Crystals of space group P3m1 that contain tin compared by formation energy, mean nearest-neighbour distance and density

Listed are 18 crystals of space group P3m1 that contain tin together with their formation energy, mean nearest-neighbour distance and density. The values were calculated in the unnamed code with PBEsol. The mean atomic mass in the table is not a result of the calculations but follows directly from the chemical formula. It should be kept in mind that calculations of this type say nothing about whether all of these crystals can be made. Some exist only on paper.

| crystal | formation energy (eV/atom) | mean nearest-neighbour distance (Å) | density (g/cm³) | mean atomic mass (u) |
|---|---|---|---|---|
| Co3Ni4Sn4 | −0.083 | 2.4764 | 9.5 | 81 |
| GeSnPb2 | 0.286 | 2.7613 | 7.7 | 151 |
| GeSn2Pb5 | 0.286 | 2.8483 | 7.5 | 168 |
| GeSn2C5 | 1.192 | 1.8281 | 6.1 | 46 |
| Sr3ZrRuSnO9 | −2.484 | 2.1512 | 6.1 | 48 |
| Zn2SnO3 | −1.248 | 2.0169 | 6.0 | 50 |
| GeSnCO | 0.096 | 2.1059 | 6.0 | 55 |
| Si3Sn4C9 | 0.842 | 1.8606 | 5.6 | 42 |
| Ge2Sn | 0.046 | 2.5514 | 5.5 | 88 |
| Ge3Sn | 0.062 | 2.5192 | 5.4 | 84 |
| SnC7 | 0.894 | 1.6352 | 5.4 | 25 |
| SiGeSn | 0.107 | 2.5118 | 4.8 | 73 |
| Si2Ge2SnC | 0.266 | 2.1886 | 4.7 | 55 |
| Si6Ge7Sn2C | 0.235 | 2.3408 | 4.5 | 58 |
| Si5Ge6Sn | 0.061 | 2.4168 | 4.3 | 58 |
| Si11Sn | 0.056 | 2.3647 | 2.8 | 36 |
| TiSn3O8 | −1.679 | 1.8620 | 2.7 | 44 |
| TiSi2SnO8 | −2.467 | 1.6548 | 2.3 | 29 |

Taken as a whole, the data suggest that a larger mean nearest-neighbour distance is usually accompanied by a higher mean atomic mass. One departure from this pattern concerns Si11Sn and Zn2SnO3. The mean nearest-neighbour distance of Si11Sn is larger (2.3647 Å against 2.0169 Å), while its mean atomic mass is lower (36 u against 50 u). Of all entries, the mean nearest-neighbour distance is largest for GeSn2Pb5 and smallest for SnC7, the values being 2.8483 Å and 1.6352 Å respectively.